## Density and mean nearest-neighbour distance across crystals of three elements

The density and mean nearest-neighbour distance below are computed values. We got them with PBE in Quantum ESPRESSO 7.5, for 13 crystals of three elements. The mean atomic mass isn't a calculated result. It follows straight from the formula.

| crystal | structure | density (g/cm³) | mean atomic mass (u) | mean nearest-neighbour distance (Å) |
|---|---|---|---|---|
| YZrB4 | Pmmm | 5.56 | 37.23 | 2.0916 |
| In3Ni2Cu | Cmmm | 8.10 | 87.57 | 2.6465 |
| HfTa5C6 | P-3m1 | 14.02 | 96.28 | 2.2430 |
| Ag2BrCl | R-3m | 5.86 | 82.77 | 2.8459 |
| Zr3TiN4 | Pm-3m | 6.74 | 47.20 | 2.2660 |
| BeAu4O6 | R-3m | 8.84 | 81.17 | 1.9886 |
| LaTeCl | Pnma | 5.81 | 100.65 | 3.1216 |
| In4As3P | R3m | 5.14 | 89.38 | 2.6427 |
| Si4GeC3 | Cm | 3.58 | 27.63 | 1.9688 |
| Ta5NbC6 | P-3m1 | 13.20 | 89.14 | 2.2342 |
| ScTi3N4 | Pm-3m | 5.08 | 30.57 | 2.1535 |
| LuScN2 | P4/mmm | 8.30 | 61.98 | 2.3117 |
| InBN2 | R3m | 5.92 | 38.41 | 1.7134 |

Put the mean nearest-neighbour distance next to the mean atomic mass. Mostly, when one goes up, so does the other. The trend isn't perfect. Compare Ag2BrCl with HfTa5C6. Mean nearest-neighbour distance: 2.8459 Å and 2.2430 Å. Mean atomic mass: 82.77 u and 96.28 u. So Ag2BrCl has the larger mean nearest-neighbour distance, but its mean atomic mass is lower. Here's another one. LuScN2 has the larger mean nearest-neighbour distance, 2.3117 Å against 2.2342 Å for Ta5NbC6. But its mean atomic mass is lower: 61.98 u against 89.14 u. BeAu4O6 and Si4GeC3 have nearly equal mean nearest-neighbour distances, 1.9886 Å and 1.9688 Å. Their mean atomic masses differ clearly, 81.17 u and 27.63 u.

Keep in mind that PBE tends to overestimate volumes a little. The densities are then a little too low.